Calculated distance to the site's neighbours and density of states near the Fermi level for point defects in crystals that contain nitrogen

The table lists the distance to the site's neighbours and density of states near the Fermi level of 8 point defects in crystals that contain nitrogen, calculated with r2SCAN in the unnamed plane-wave code.

| crystal | crystal structure | defect | mean distance to neighbours (Å) | DOS within 0.4 eV of the Fermi level (states/eV per atom) |
|---|---|---|---|---|
| Zr3CN2 | C2/m | B-doped, cell of 24 atoms | 2.328 | 0.263 |
| Ta3Nb5N8 | Pm | Bi-doped, cell of 32 atoms | 2.409 | 0.203 |
| Ga5AsP2N2 | R3m | O-doped, cell of 30 atoms | 2.311 | 0.083 |
| NbMo3C2N2 | P3m1 | P-doped, +1.2% biaxial strain in the (0001) plane, cell of 32 atoms | 2.354 | 0.278 |
| Ta6C2N | P312 | Se-doped, cell of 27 atoms | 2.406 | 0.332 |
| W2MoN3 | P3m1 | 6.25% Zr | 2.189 | 0.612 |
| TaMoCN | P3m1 | 25% O | 2.304 | 0.367 |
| WMoN2 | P3m1 | 6.25% O | 2.225 | 0.395 |

In most of the table, where the density of states near the Fermi level is higher, the distance to the site's neighbours is smaller. Compare Se-doped Ta6C2N (density of states near the Fermi level 0.332 states/eV per atom, distance to the site's neighbours 2.406 Å) with O-doped Ga5AsP2N2 (density of states near the Fermi level 0.083 states/eV per atom, distance to the site's neighbours 2.311 Å). The density of states near the Fermi level is higher for Se-doped Ta6C2N, but the distance to the site's neighbours is larger, contrary to the tendency. Of the crystals listed, W2MoN3 with 6.25% Zr has the highest density of states near the Fermi level, 0.612 states/eV per atom, and O-doped Ga5AsP2N2 has the lowest, 0.083 states/eV per atom. Among the 4 crystals that contain molybdenum, the density of states near the Fermi level averages 0.413 states/eV per atom, and among the others it averages 0.220 states/eV per atom.